For 12 crystals of four elements, the volume per atom and band gap were calculated in the unnamed plane-wave code at the r2SCAN level and are listed in the table.

| crystal | structure | volume per atom (Å³) | band gap (eV) |
|---|---|---|---|
| YSc4GaN6 | Cmmm | 11.73 | 0.607 |
| Co3PtSi3Ge | Pm | 12.68 | 0.000 |
| NbMnAlCo | F-43m | 12.89 | 0.429 |
| CoNiAsP | P-3m1 | 12.91 | 0.000 |
| BaSc2SnO6 | R32 | 13.45 | 1.759 |
| HfCo2SiGe | Cmcm | 13.60 | 0.000 |
| Ba2YCu3O6 | P4/mmm | 14.68 | 0.000 |
| Ba2TaBiO6 | C2/m | 15.77 | 2.843 |
| HfTiSbP | P6_3mc | 19.29 | 0.000 |
| GeAs2Te2S2 | I-4m2 | 24.55 | 0.000 |
| AlInAg2Te4 | P222_1 | 32.40 | 1.037 |
| Cs3La3Si2Cl4 | Cc | 38.50 | 0.881 |

Knowing the band gap of a crystal in this table says little about its volume per atom. Averaged over the 4 crystals that contain cobalt, the volume per atom is 13.02 Å³. For the rest it is 21.30 Å³.